For 9 films that contain yttrium, the band gap, ionisation energy, surface energy and electron affinity were calculated with PBE using VASP 6.6.1, and the results are given below.

| crystal | crystal structure | film | band gap (eV) | ionisation energy (eV) | surface energy (J/m²) | electron affinity (eV) |
|---|---|---|---|---|---|---|
| KYF4(11-20) | R-3m | 4.0 Å | 6.545 | 7.846 | 0.24 | 1.3 |
| Y4CdAs4S(11-20) | R3m | 6.8 Å | 0.757 | 4.142 | 0.63 | 3.4 |
| LiYNCl(11-20) | R3m | 3.5 Å | 1.869 | 3.652 | 0.72 | 1.8 |
| YSc2InN4(100) | I-4m2 | 9.4 Å | 0.868 | 3.715 | 0.89 | 2.8 |
| YAl2InN4(11-20) | P3m1 | 6.8 Å | 1.397 | 4.442 | 0.95 | 3.0 |
| YNbO4(010) | C2/c | 5.5 Å | 4.034 | 7.128 | 0.99 | 3.1 |
| Y2ZrCdO6(001) | P2_1/c | 5.8 Å | 2.226 | 5.926 | 0.99 | 3.7 |
| Y2O3(010) | Pbcn | 11.6 Å | 2.833 | 5.352 | 1.38 | 2.5 |
| LuYO3(11-20) | P-3m1 | 7.2 Å | 2.657 | 4.428 | 1.39 | 1.8 |

Crystals with a larger band gap mostly had a higher ionisation energy as well. One exception was LiYNCl(11-20): its band gap was larger than that of Y4CdAs4S(11-20) (1.869 eV against 0.757 eV), yet its ionisation energy was lower (3.652 eV against 4.142 eV).